**Calculated volume per atom and density of crystals of space group Im-3m that contain hydrogen**

We calculate the volume per atom and density of 11 crystals of space group Im-3m that contain hydrogen. We use PBE and run the calculations in VASP 6.6.1. The table below shows the results. The formula fixes the mean atomic mass. The calculations do not produce it.

| crystal | volume per atom (Å³) | mean atomic mass (u) | density (g/cm³) |
|---|---|---|---|
| CuH3 | 6.0 | 16.6 | 4.6 |
| LuH4 | 10.9 | 35.8 | 5.5 |
| Ca3H4 | 15.8 | 17.8 | 1.9 |
| Mo3H | 14.9 | 72.2 | 8.0 |
| VH4 | 6.9 | 11.0 | 2.6 |
| BiH4 | 11.8 | 42.6 | 6.0 |
| AlH4 | 7.1 | 6.2 | 1.4 |
| TiH4 | 7.8 | 10.4 | 2.2 |
| Zr3H | 19.6 | 68.7 | 5.8 |
| MoH3 | 6.2 | 24.7 | 6.6 |
| Ti4H | 14.8 | 38.5 | 4.3 |

Crystals with a higher density mostly have a higher mean atomic mass as well. Ca3H4 has a density of 1.9 g/cm³ and a mean atomic mass of 17.8 u. VH4 has a higher density, 2.6 g/cm³. Its mean atomic mass, 11.0 u, is nonetheless lower. This pair goes against the trend. Each atom of Ca3H4 occupies more space than one of VH4, at 15.8 Å³ against 6.9 Å³. This explains the lower density of Ca3H4, even though its atoms are heavier. The density ranges from 1.4 g/cm³ for AlH4 to 8.0 g/cm³ for Mo3H.